For 9 crystals of space group R-3m, the table gives the transverse speed of sound, volume per atom, elastic constant C13 and longitudinal speed of sound as obtained from optB88-vdW calculations carried out with SIESTA.

| crystal | transverse speed of sound (km/s) | volume per atom (Å³) | C13 (GPa) | longitudinal speed of sound (km/s) |
|---|---|---|---|---|
| Ge2SeS | 3.002 | 22.4 | 37.9 | 4.907 |
| Cd | 1.030 | 22.3 | 49.0 | 2.678 |
| Sr2NF | 2.978 | 18.9 | 35.5 | 5.058 |
| BaSrF4 | 2.550 | 17.9 | 56.0 | 5.011 |
| SrPbF4 | 2.030 | 16.8 | 62.9 | 4.287 |
| YGaN2 | 2.583 | 12.3 | 89.0 | 6.004 |
| ZnGeN2 | 4.135 | 10.0 | 84.9 | 7.170 |
| Mg3ZnO4 | 4.891 | 9.7 | 64.1 | 8.175 |
| ZnSiN2 | 4.550 | 8.9 | 70.3 | 8.108 |

Crystals with a higher elastic constant C13 tend to have a smaller volume per atom, although the trend is not without exceptions. YGaN2 and Mg3ZnO4 go against this trend. YGaN2 has the higher elastic constant C13 of the two (89.0 GPa against 64.1 GPa), yet its volume per atom, 12.3 Å³, is larger than that of Mg3ZnO4, 9.7 Å³. SrPbF4 and Mg3ZnO4 have nearly the same elastic constant C13 (62.9 GPa and 64.1 GPa), but clearly different values of volume per atom, 16.8 Å³ and 9.7 Å³.